### Crystals of space group I-4 and their elastic constant C33, band gap, Poisson's ratio and isotopically pure lattice thermal conductivity at 300 K

I calculated the elastic constant C33, band gap, Poisson's ratio and isotopically pure lattice thermal conductivity at 300 K of 6 crystals of space group I-4 with PBEsol, running the unnamed code, and set out the values in the table below.

```
crystal     C33 (GPa)  band gap (eV)  Poisson's ratio  lattice thermal conductivity at 300 K, single isotopes (W/(m K))
Tl2CuAgTe4       55.6          0.000           0.3512                                                              2.85
ZnAu2GeTe4       67.7          0.000           0.3477                                                              0.77
GaCuHg2Se4       73.6          0.000           0.3456                                                              1.60
GaCuHg2S4        87.3          0.000           0.3488                                                              1.73
Al4GaP5         129.2          1.461           0.2705                                                             36.30
Al4GaN5         283.5          3.252           0.2554                                                             97.75
```

By and large, band gap and Poisson's ratio run against each other in this table. Averaged over the 3 crystals that contain copper, the Poisson's ratio is 0.3485. For the remaining crystals the mean is 0.2912. Of the crystals in the table, Tl2CuAgTe4 has the highest Poisson's ratio, 0.3512, and Al4GaN5 the lowest, 0.2554.

Whether all of these crystals can be synthesised is not something these calculations reveal, and some of them exist only on paper.